**Lattice parameter a, minimum direct gap and density of crystals of space group I-42m that contain tellurium**

A table of 7 crystals of space group I-42m that contain tellurium is given below, with the lattice parameter a, minimum direct gap and density of each. These quantities were computed with PBE0, and VASP was used for the calculations.

| crystal | a (Å) | minimum direct gap (eV) | density (g/cm³) |
|---|---|---|---|
| Cu2HgSnTe4 | 6.2652 | 1.01 | 6.55 |
| Cu2HgGeTe4 | 6.1776 | 1.01 | 6.59 |
| AlCd2AgTe4 | 6.4709 | 2.36 | 5.48 |
| LiAlCd2Te4 | 6.4732 | 3.00 | 4.90 |
| AlCd2AuTe4 | 6.3982 | 1.87 | 6.12 |
| AlCd2CuTe4 | 6.2899 | 2.40 | 5.48 |
| NaAlCd2Te4 | 6.7590 | 2.61 | 4.69 |

The density ranges from 4.69 g/cm³ for NaAlCd2Te4 to 6.59 g/cm³ for Cu2HgGeTe4. A higher density mostly goes with a smaller minimum direct gap in this table, but not in every case. The trend does not hold everywhere. Compared with NaAlCd2Te4, LiAlCd2Te4 has a higher density (4.90 g/cm³ against 4.69 g/cm³), but its minimum direct gap is larger (3.00 eV against 2.61 eV).